**Band gaps of crystals that contain zinc**

Here we look at 9 crystals that contain zinc. Their band gaps were calculated with rVV10 in Quantum ESPRESSO and are given in the table. The geometries were not relaxed in this step, but earlier with PBE. Note for the mean atomic mass: it comes from the formula alone, not from the calculations.

| crystal | structure | band gap (eV) | mean atomic mass (u) |
|---|---|---|---|
| Zn3SnTe4 | P4/mmm | 0.0 | 103.2 |
| Zn3SnS4 | P4/mmm | 0.0 | 55.4 |
| Sr2ZnPdSi6 | Cm | 0.0 | 51.6 |
| Zn5CdO6 | Cm | 0.3 | 44.6 |
| Zn4TeSe3 | Cm | 0.6 | 78.3 |
| ZnSiN2 | P3m1 | 0.6 | 30.4 |
| ZnAl2P2I2 | P1 | 0.9 | 62.2 |
| ZnAl2P2I2 | C2 | 1.1 | 62.2 |
| ZnWO4 | P2/c | 2.9 | 52.2 |

We see no clear link between the mean atomic mass and the band gap among these crystals. Sr2ZnPdSi6 (51.6 u) and ZnWO4 (52.2 u) match closely in mean atomic mass. In band gap they are clearly apart, with 0.0 eV and 2.9 eV.